We calculated the surface energy, mean nearest-neighbour distance and band gap of 11 films with (11-20) faces using PBE as implemented in VASP. The table below collects the values.

```
crystal            crystal structure    film  surface energy (J/m²)  mean nearest-neighbour distance (Å)  band gap (eV)
ScInN2(11-20)                   R-3m   4.9 Å                   2.13                               2.2074           0.00
ZrHfSe4(11-20)                  R-3m   5.0 Å                  -0.15                               2.6337           0.00
AlCo(11-20)                     R-3m   8.1 Å                   1.81                               2.4383           0.00
Cd2AgAuSb2(11-20)                R3m   4.7 Å                   0.27                               2.7808           1.23
GaAlP2(11-20)                    R3m   7.8 Å                   0.81                               2.3517           1.37
CdHg2S3(11-20)                  P3m1   4.2 Å                   0.16                               2.4900           1.47
AlInSbP(11-20)                   R3m   4.3 Å                   0.28                               2.4744           1.64
AlIn4As4P(11-20)                 R3m   4.3 Å                   0.40                               2.5364           1.70
MgZnSeS(11-20)                  P3m1  16.1 Å                   0.29                               2.4130           2.18
NaYbS2(11-20)                   R-3m   7.8 Å                   0.79                               2.6331           2.63
ZnTe(11-20)                 wurtzite   4.4 Å                   0.17                               2.5929           2.67
```

Among these crystals, ScInN2(11-20) had the highest surface energy, at 2.13 J/m², and ZrHfSe4(11-20) the lowest, at -0.15 J/m². Where the mean nearest-neighbour distance was larger, the surface energy was usually lower.

One exception was NaYbS2(11-20) compared with CdHg2S3(11-20). Its mean nearest-neighbour distance was larger, at 2.6331 Å versus 2.4900 Å, but its surface energy, at 0.79 J/m², was higher than the 0.16 J/m² of CdHg2S3(11-20). Similar mean nearest-neighbour distances did not mean similar surface energies: ZrHfSe4(11-20) and NaYbS2(11-20) had 2.6337 Å and 2.6331 Å, but -0.15 J/m² and 0.79 J/m².